### Crystals that contain zirconium, computed band gap and effective electron mass

For 12 crystals that contain zirconium, band gap and effective electron mass were computed. The method was mBJ, and the program was VASP 6.6.1. The table shows the results. These calculations start from structures relaxed with another method, PBEsol. Unlike the other values, the mean atomic mass is fixed by the formula.

| crystal | band gap (eV) | electron mass (mₑ) | mean atomic mass (u) |
|---|---|---|---|
| Zr3Hf2O10 (I4/mmm) | 4.7 | 1.148 | 53 |
| ZrSiO4 (Cmmm) | 2.7 | 0.734 | 31 |
| SrCaZr2O6 (Amm2) | 4.6 | 0.971 | 41 |
| ZrHfPb2O6 (I4/m) | 3.2 | 0.367 | 78 |
| Zr3HfO8 (C222) | 5.1 | 0.809 | 48 |
| ZrHf2O6 (C222) | 6.4 | 1.299 | 60 |
| ZrSn3O8 (P2) | 4.1 | 0.406 | 48 |
| SrCaZr2O6 (P4/mmm) | 4.3 | 0.605 | 41 |
| ZrHfO4 (Pc) | 5.0 | 1.681 | 56 |
| Zr2GeSnO8 (I-42m) | 3.9 | 0.592 | 42 |
| ZrHfSiSnO8 (Pmmm) | 3.1 | 0.668 | 45 |
| ZrHfSn2Pb4O12 (Amm2) | 3.4 | 0.467 | 76 |

The band gap is largest for ZrHf2O6 (6.4 eV) and smallest for ZrSiO4 (2.7 eV). Crystals with a larger band gap mostly have a larger effective electron mass as well. ZrSn3O8 and ZrSiO4 break the trend. The band gap is larger for ZrSn3O8 (4.1 eV) than for ZrSiO4 (2.7 eV). The effective electron mass is smaller for ZrSn3O8 (0.406 mₑ) than for ZrSiO4 (0.734 mₑ). For Zr3HfO8 and ZrHfO4, the band gap is close: 5.1 eV and 5.0 eV. The effective electron mass, however, is 0.809 mₑ for Zr3HfO8 and 1.681 mₑ for ZrHfO4.